**Table of density of states near the Fermi level, volume per atom and density for crystals of space group P2/m**

The values in this table are density of states near the Fermi level, volume per atom and density for 13 crystals of space group P2/m, calculated in SIESTA at the PBE level. The mean atomic mass in the table is not a calculated result. It follows directly from the formula.

| crystal | mean atomic mass (u) | DOS within 0.2 eV of the Fermi level (states/eV per atom) | volume per atom (Å³) | density (g/cm³) |
|---|---|---|---|---|
| TiRe7 | 168.9 | 0.904 | 15.1 | 18.53 |
| TiW7 | 166.8 | 0.462 | 16.2 | 17.14 |
| CuAu3Sn4 | 141.2 | 0.357 | 23.0 | 10.18 |
| NiAu3Sn4 | 140.6 | 0.396 | 22.3 | 10.46 |
| NiPtRu2 | 114.0 | 1.568 | 13.7 | 13.86 |
| TiMo7 | 89.9 | 0.555 | 15.8 | 9.42 |
| Hf2TiTaN4 | 80.2 | 0.388 | 11.1 | 12.06 |
| Co2PtPbO4 | 73.0 | 0.315 | 11.9 | 10.16 |
| ZrWMo2N4 | 65.4 | 0.460 | 10.7 | 10.18 |
| FeReS4 | 61.7 | 0.355 | 15.1 | 6.80 |
| CrReS4 | 61.1 | 0.405 | 15.3 | 6.64 |
| Cd2FeAgO4 | 56.6 | 0.238 | 13.0 | 7.23 |
| YScB2N4 | 26.4 | 0.079 | 10.2 | 4.32 |

- If you compare densities of states near the Fermi level and densities, the crystals with the higher densities of states near the Fermi level mostly also have the higher densities.
- TiMo7 and Hf2TiTaN4 are a case where the trend breaks. Although TiMo7 has the higher density of states near the Fermi level, at 0.555 states/eV per atom versus 0.388 states/eV per atom, its density is lower, at 9.42 g/cm³ versus 12.06 g/cm³.
- The highest density of states near the Fermi level in the table belongs to NiPtRu2 (1.568 states/eV per atom), and the lowest to YScB2N4 (0.079 states/eV per atom).